The data set covers 7 crystals that contain rhodium. For each of them the table gives the density and density of states near the Fermi level, calculated with MS1 in VASP 6.6.1.

| crystal | structure | density (g/cm³) | DOS within 0.2 eV of the Fermi level (states/eV per atom) |
|---|---|---|---|
| PtRh2 | Immm | 15.877 | 1.388 |
| Cu2Rh | Immm | 10.418 | 1.038 |
| TaRh6Mo | P-6m2 | 13.174 | 0.632 |
| TaNbRh6 | P4/mmm | 12.927 | 0.404 |
| Al2RhIr | Heusler | 10.931 | 0.307 |
| Al2RhRu | Heusler | 8.128 | 0.256 |
| Al3Rh2Ru | P4/mmm | 8.132 | 0.248 |

The density of states near the Fermi level is highest for PtRh2, at 1.388 states/eV per atom, and lowest for Al3Rh2Ru, at 0.248 states/eV per atom. As a rule, the density is higher where the density of states near the Fermi level is higher, though not in every case. Against this tendency, the density of Cu2Rh (10.418 g/cm³) is lower than that of TaNbRh6 (12.927 g/cm³), although Cu2Rh has a higher density of states near the Fermi level (1.038 states/eV per atom against 0.404 states/eV per atom). Of the crystals in the table, 3 contain aluminium. Their mean density of states near the Fermi level is 0.270 states/eV per atom, while the others average 0.865 states/eV per atom.